# Calculated band gap, electron affinity and ionisation energy of films that contain potassium

Using VASP 6.6.1, HSE06 calculations were carried out for 11 films that contain potassium. The table holds their calculated band gap, electron affinity and ionisation energy. All structures were taken from prior relaxations with PBE.

| crystal | crystal structure | film | band gap (eV) | electron affinity (eV) | ionisation energy (eV) |
|---|---|---|---|---|---|
| KScBr4(010) | Cmmm | 21.2 Å | 3.8 | 3.83 | 7.587 |
| KCdCl3(010) | Pnma | 4.1 Å | 5.6 | 2.89 | 8.520 |
| RbKAu2(110) | Heusler | 5.8 Å | 1.3 | 2.22 | 3.553 |
| K4ZnP2(11-20) | R-3m | 11.3 Å | 1.1 | 1.88 | 2.983 |
| K3P(0001) | P6_3/mmc | 5.1 Å | 0.7 | 1.66 | 2.321 |
| K6BrCl5(110) | P2/m | 3.9 Å | 4.9 | 1.60 | 6.474 |
| KNa2F3(001) | – | 8 Å, Na at the surface | 6.6 | 1.55 | 8.160 |
| KCaCO3F(11-20) | P-6m2 | 5.2 Å | 5.4 | 1.47 | 6.868 |
| K4BeAsP(11-20) | R3m | 5.7 Å | 0.9 | 1.28 | 2.207 |
| KCl(110) | rock salt | 20.3 Å | 5.6 | 1.20 | 6.768 |
| K2PdAs2(100) | Cmcm | 6.6 Å | 1.3 | 1.16 | 2.493 |

Of all entries, KNa2F3(001) gave the largest band gap (6.6 eV) and K3P(0001) the smallest (0.7 eV). Crystals with a larger band gap mostly had a higher ionisation energy as well. Against this, KCl(110) had a larger band gap than KScBr4(010) (5.6 eV and 3.8 eV), while its ionisation energy was lower (6.768 eV and 7.587 eV). For the 3 entries that contain phosphorus, the mean band gap came to 0.9 eV. For the others it came to 4.3 eV.